# Crystals of space group R-3m: calculated minimum optical phonon frequency, volume per atom and elastic constant C11

Calculations were carried out with UPET at the PET-MAD-S 1.6 level for 8 crystals of space group R-3m. The minimum optical phonon frequency, volume per atom and elastic constant C11 obtained are listed below.

\begin{tabular}{lrrr}
\hline
crystal & min. optical phonon at Γ (cm⁻¹) & volume per atom (Å³) & C11 (GPa) \\
\hline
NaSbF4 & -135.09 & 14.13 & 114.7 \\
K4AsF & -97.13 & 29.66 & 25.1 \\
La2ZnGaAg4 & 21.30 & 21.73 & 50.2 \\
SrPbCl4 & 44.02 & 28.59 & 58.3 \\
MgSn2Bi2 & 49.34 & 30.06 & 70.7 \\
ZrNb4C2N3 & 85.33 & 11.36 & 408.9 \\
YInN2 & 118.11 & 13.49 & 334.8 \\
AlRuN2 & 149.77 & 9.01 & 307.5 \\
\hline
\end{tabular}

The elastic constant C11 ranges from 25.1 GPa for K4AsF to 408.9 GPa for ZrNb4C2N3. The volume per atom and the elastic constant C11 are found to change in opposite directions in most cases. MgSn2Bi2 goes against this: its volume per atom is larger than that of La2ZnGaAg4 (30.06 Å³ against 21.73 Å³), yet its elastic constant C11 is higher (70.7 GPa against 50.2 GPa). Averaged over the 3 crystals that contain nitrogen, the elastic constant C11 is 350.4 GPa. For the remaining crystals, the average is 63.8 GPa.

Imaginary phonon frequencies are represented in the table by negative numbers. When at least one is found, the structure cannot be regarded as stable in this form.